### Transverse speed of sound, elastic constant C11 and basal-plane lattice thermal conductivity at 300 K for a set of crystals that contain sulfur

Here we give the transverse speed of sound, elastic constant C11 and basal-plane lattice thermal conductivity at 300 K of 8 crystals that contain sulfur. The values come from PET-OMat-S calculations in UPET 0.3.1.

```
crystal            transverse speed of sound (km/s)  C11 (GPa)  basal-plane lattice thermal conductivity at 300 K (W/(m K))
MgHgS2 (I-42d)                                1.927      65.09                                                         1.21
Cd2SeS (P3m1)                                 1.798      70.82                                                         9.05
CdHgS2 (P3m1)                                 1.669      74.09                                                         2.61
ZnCdSeS (P3m1)                                2.075      76.34                                                        10.00
Li6SeS2 (I4/mmm)                              3.742      77.35                                                         7.08
GaCuHg2S4 (I-4)                               1.994      80.44                                                         1.32
MgZn2Se2S (I-4m2)                             2.403      94.67                                                        13.20
Zn3TeS2 (I-4m2)                               2.395     104.74                                                        10.08
```

The table shows a trend. When the transverse speed of sound is higher, the elastic constant C11 is mostly higher too. Compare MgHgS2 and CdHgS2: transverse speed of sound 1.927 km/s and 1.669 km/s, elastic constant C11 65.09 GPa and 74.09 GPa. Here the crystal with the higher transverse speed of sound has the lower elastic constant C11, against the trend. Of the crystals here, 3 contain cadmium. For them the mean transverse speed of sound is 1.847 km/s, against 2.492 km/s for the others.